# Density and volume per atom for crystals of two elements

The table holds calculated density and volume per atom. It covers 6 crystals of two elements. The method is r2SCAN0, and the program is the unnamed code.

```
crystal  structure  density (g/cm³)  volume per atom (Å³)
Cu2Se        Pn-3m            4.862                23.462
WO3         P4/nmm            7.039                13.672
Cu2O         Pn-3m            6.189                12.797
Ga4C3         R-3m            6.163                12.122
SnO2        rutile            7.082                11.779
Al4C3         R-3m            3.018                11.314
```

The density ranges from 3.018 g/cm³ for Al4C3 to 7.082 g/cm³ for SnO2. The densities and the volumes per atom in this table are not clearly related. To obtain density, divide the mean atomic mass by the volume per atom. Mass is in u and volume in Å³. The factor 1.6605 converts the result to g/cm³. The mean density is 6.770 g/cm³ for the 3 crystals that contain oxygen. For the remaining crystals it is 4.681 g/cm³.